## Distance to the site's neighbours and change in volume per atom of point defects in crystals that contain nickel

Here we look at 10 point defects in crystals that contain nickel. For each one, the distance to the site's neighbours and change in volume per atom were computed with SevenNet-0, using SevenNet 0.13.0, and the results are collected in the table.

| crystal | crystal structure | defect | mean distance to neighbours (Å) | change in volume (%) |
|---|---|---|---|---|
| NiPdGe2 | P2_1/m | 25% Ga | 2.5997 | −0.173 |
| NiCu | WC type | 8.33% Co | 2.4981 | −0.305 |
| NiWO4 | P2/c | Ga-doped, cell of 24 atoms | 2.0263 | −0.487 |
| Mn2Fe3Ni7 | Fmmm | 7.14% Ag | 2.6236 | 3.030 |
| CoNi3B2 | Fmm2 | 25% Fe | 2.4719 | 0.270 |
| Fe3CoNi2 | P3m1 | 8.33% Pt | 2.6350 | 1.502 |
| NiRuSi2 | Pmn2_1 | 12.5% Al | 2.5362 | 0.812 |
| Mn3NiTe4 | P2/m | 25% Sb | 2.7738 | −3.035 |
| Fe2Co3Ni3 | P-4m2 | Au-doped, cell of 32 atoms | 2.5962 | 1.870 |
| Fe2Ni2PdPt3 | Cmmm | 8.33% Au | 2.6944 | 0.538 |

The largest distance to the site's neighbours belongs to Mn3NiTe4 with 25% Sb (2.7738 Å), the smallest to Ga-doped NiWO4 (2.0263 Å). If you look for a link between change in volume per atom and distance to the site's neighbours here, you will not find a clear one.